For 18 films with (100) faces that contain oxygen, the ionisation energy, band gap and electron affinity were calculated with PBE in SIESTA. The results follow. The crystal structures were relaxed beforehand with PBEsol.

| crystal | crystal structure | film | ionisation energy (eV) | band gap (eV) | electron affinity (eV) |
|---|---|---|---|---|---|
| LaClO(100) | P4/nmm | 6.1 Å | 5.1 | 4.01 | 1.1 |
| Y2O3(100) | C2/m | 4.5 Å | 4.8 | 3.48 | 1.3 |
| SrLaGaO4(100) | I4mm | 7.7 Å | 4.4 | 2.92 | 1.5 |
| SrHfO3(100) | I4/mcm | 8.6 Å | 5.6 | 3.86 | 1.8 |
| Sc2O3(100) | C2/m | 16.9 Å | 6.3 | 3.78 | 2.6 |
| HfO2(100) | Pca2_1 | 7.8 Å | 7.0 | 4.10 | 2.9 |
| ZrO2(100) | – | 8 Å, O at the surface | 7.1 | 3.57 | 3.6 |
| YNbO4(100) | P2_1 | 10.2 Å | 6.6 | 2.79 | 3.8 |
| TiWO5(100) | Pmn2_1 | 3.8 Å | 6.6 | 2.58 | 4.0 |
| SiO2(100) | – | 10 Å, O at the surface | 8.5 | 4.53 | 4.0 |
| HfGeO4(100) | I-4m2 | 3.8 Å | 7.6 | 3.17 | 4.4 |
| Ga2O3(100) | C2/m | 6.0 Å | 7.0 | 2.20 | 4.8 |
| Zr3S2O4(100) | – | 8 Å, S at the surface | 6.5 | 1.35 | 5.1 |
| Ag2GeO3(100) | Pmmn | 6.1 Å | 5.3 | 0.22 | 5.1 |
| GaPO4(100) | I-4 | 9.9 Å | 8.4 | 3.30 | 5.1 |
| MgCuO2(100) | Pmn2_1 | 6.6 Å | 5.6 | 0.45 | 5.1 |
| ZrGeO4(100) | Cmmm | 6.5 Å | 7.7 | 1.66 | 6.1 |
| GeSnO4(100) | Pmn2_1 | 9.2 Å | 6.5 | 0.37 | 6.1 |

Of all entries, SiO2(100) has the largest band gap, at 4.53 eV. Ag2GeO3(100) has the smallest, at 0.22 eV. A larger band gap generally goes with a smaller electron affinity. SiO2(100) and SrLaGaO4(100) depart from this. SiO2(100) has the larger band gap (4.53 eV against 2.92 eV), yet its electron affinity is larger (4.0 eV against 1.5 eV).